For 9 crystals that contain indium, the mean nearest-neighbour distance, band gap and effective electron mass were calculated with PW91 in VASP 6.6.1, and the results are collected in the following table.

```
crystal,structure,mean nearest-neighbour distance (Å),band gap (eV),electron mass (mₑ)
Al3In2Sb5,R3m,2.727,0.34,0.030
Ga2InAsP2,P3m1,2.446,0.37,0.039
ScInN2,P4/mmm,2.301,0.40,0.094
AlGa2InS6,R3,2.420,0.70,0.094
KIn2AgSe4,I-4,2.708,0.54,0.116
AlIn2N3,Cmc2_1,1.997,0.89,0.118
InAlN2,P-4m2,1.991,1.04,0.148
InAlN2,R-3m,2.157,1.71,0.173
Sc2GaInO6,R3,2.041,3.08,0.429
```

The largest band gap in the table is found for Sc2GaInO6 (3.08 eV), and the smallest band gap for Al3In2Sb5 (0.34 eV). In general, a larger band gap is accompanied by a larger effective electron mass, although the relation is not strict. An exception is provided by AlGa2InS6 and KIn2AgSe4. The band gap is larger for AlGa2InS6, at 0.70 eV compared with 0.54 eV, yet the effective electron mass of AlGa2InS6 is smaller, at 0.094 mₑ compared with 0.116 mₑ. A band gap calculated with PW91 is usually smaller than the measured one. Whether each of these crystals can actually be made is not established by such calculations. Some are known only as computed structures.